## Calculated minimum direct gap and effective hole mass of crystals that contain hafnium

Here we have 10 crystals that contain hafnium. For each one the table gives the minimum direct gap and effective hole mass. These are calculated values, from PBEsol runs in CP2K. The crystal structures were relaxed beforehand, with r2SCAN.

```
crystal              minimum direct gap (eV)  hole mass (mₑ)
Hf2SiSnO8 (I-4m2)                        3.6            2.98
BaHfAl2O6 (I-42m)                        3.4            0.95
HfTiPb2O6 (Amm2)                         2.7            0.49
BaHfTi2O7 (Imma)                         2.5            0.72
Sr3HfSn2O9 (P4/mmm)                      2.3            1.35
HfSiGe2O8 (Cmmm)                         2.2            1.69
Ce2HfO6 (P-3m1)                          1.8            1.78
HfTiPb3O7 (I4mm)                         1.6            0.58
Hf3Ge3N8 (P-6)                           1.5            1.26
HfMoN2O2 (C2/m)                          1.0            1.80
```

For Hf2SiSnO8 the minimum direct gap is 3.6 eV. No crystal in the table goes above that. For HfMoN2O2 it is 1.0 eV, and none goes below. Now compare minimum direct gap and effective hole mass. In this table there is no clear relation between them.

Calculations of this kind do not tell us whether all of these crystals can be made. Some exist only on paper.